**Density and mean nearest-neighbour distance for crystals of four elements, as calculated**

We list below the density and mean nearest-neighbour distance of 10 crystals of four elements. None of these numbers is measured: all come from SevenNet-l3i5+D3(BJ) calculations run in SevenNet.

| crystal | structure | density (g/cm³) | mean nearest-neighbour distance (Å) |
|---|---|---|---|
| LaMgAlO4 | Aem2 | 4.7 | 1.908 |
| Mg2AlGa3O8 | R-3m | 4.7 | 1.958 |
| ScZn3GaO6 | R3m | 5.1 | 1.981 |
| LaAl2BiO6 | P4/nbm | 7.6 | 2.021 |
| Ti2SnPb3O9 | Cm | 8.3 | 2.048 |
| ZrTiPb2O6 | P4mm | 7.8 | 2.079 |
| Al5In3Sb4As4 | Cm | 4.7 | 2.544 |
| In4TeSeS2 | P3m1 | 5.1 | 2.646 |
| Cs2NbCuSe4 | Fddd | 4.7 | 2.738 |
| InSbTeSe2 | R3m | 6.4 | 2.820 |

For these crystals, the density does not rise or fall in any regular way with the mean nearest-neighbour distance.